Here 9 films that contain silicon are listed with ionisation energy and electron affinity. These values were calculated in VASP with PBE. Relaxation of the structures was done separately, with PBEsol.

```
crystal         crystal structure                    film  ionisation energy (eV)  electron affinity (eV)
MgSiN2(110)                 I-42d                  11.4 Å                   5.298                    2.61
MgSiO3(100)                     –  12 Å, O at the surface                   7.697                    3.10
LaNbSi2O8(100)              I-4m2                   3.4 Å                   6.681                    5.28
SiGe(110)             zinc blende        15.7 Å, H-capped                   4.420                    3.56
TiNiSi(110)          half-Heusler                   3.9 Å                   4.085                    3.98
WSiO4(100)                   Cmmm                   6.4 Å                   4.893                    4.84
Si2Ge(11-20)                 P3m1         7.8 Å, H-capped                   4.652                    3.42
Si3Ge2C3(110)                Fmm2                   4.7 Å                   4.432                    4.31
ZnSiN2(11-20)                P3m1                   9.1 Å                   5.098                    4.01
```

At 7.697 eV, MgSiO3(100) has the highest ionisation energy in the table. At the other end stands TiNiSi(110), with 4.085 eV. Sorting the table by the ionisation energy does not bring the electron affinities into any clear order. Averaged over the 3 crystals that contain oxygen, the ionisation energy is 6.424 eV. Averaged over the others, it is 4.664 eV.